Densities of states near the Fermi level of crystals that contain indium

Calculations with r2SCAN in VASP were carried out for 12 crystals that contain indium, and the resulting densities of states near the Fermi level are tabulated below. The crystal structures were relaxed with PBEsol before these calculations. The mean atomic mass is not a calculated result but follows from the formula.

```
crystal           structure  DOS within 0.2 eV of the Fermi level (states/eV per atom)  mean atomic mass (u)
Zr2AlInN4              Cmmm                                                       0.25                    48
In4AuPt                R-3m                                                       0.32                   142
Na3In                I4/mmm                                                       0.52                    46
InSe              NiAs type                                                       0.33                    97
LiIn2Ru             Heusler                                                       0.47                    84
ZnAlIn                 P4mm                                                       0.33                    69
ScInO3     cubic perovskite                                                       0.40                    42
In4AsP3                R-3m                                                       0.46                    78
InAu2Sn              Pmn2_1                                                       0.36                   157
GaInSb2                  Cm                                                       0.38                   107
In3Au                  C2/m                                                       0.38                   135
Zr4In2CN              P-3m1                                                       0.34                    78
```

Among the crystals listed, the density of states near the Fermi level is highest for Na3In at 0.52 states/eV per atom and lowest for Zr2AlInN4 at 0.25 states/eV per atom. For these crystals, the mean atomic mass shows no clear dependence on the density of states near the Fermi level.